Listed are 14 crystals of space group R32 with their elastic constant C12, longitudinal speed of sound and mean nearest-neighbour distance, as calculated by PET-MAD-S 1.6 in UPET 0.3.1.

```
crystal    C12 (GPa)  longitudinal speed of sound (km/s)  mean nearest-neighbour distance (Å)
TaNb2N3          134                                7.20                               2.2252
GaInS3            81                                5.16                               2.4775
In4Se3S3          66                                4.29                               2.6322
VW2N3            224                                6.33                               2.1360
AlInSe3           62                                4.50                               2.5989
Ca3BBr3N2         12                                3.55                               2.2111
TaW2N3           195                                5.68                               2.1948
InPd5            131                                4.23                               2.7872
InAg5             69                                3.37                               2.9305
Ta2VN3           211                                7.11                               2.1696
Lu2Mg             50                                2.77                               3.3136
AlInS3            73                                6.01                               2.4569
HfNb5N6          151                                7.15                               2.2103
InAu5             97                                2.80                               2.9429
```

A larger mean nearest-neighbour distance mostly goes with a lower longitudinal speed of sound. One departure from this is found for TaNb2N3 compared with VW2N3. The mean nearest-neighbour distance is larger for TaNb2N3 (2.2252 Å against 2.1360 Å), but the longitudinal speed of sound is higher (7.20 km/s against 6.33 km/s). At the ends of the range of the mean nearest-neighbour distance stand Lu2Mg (3.3136 Å) and VW2N3 (2.1360 Å).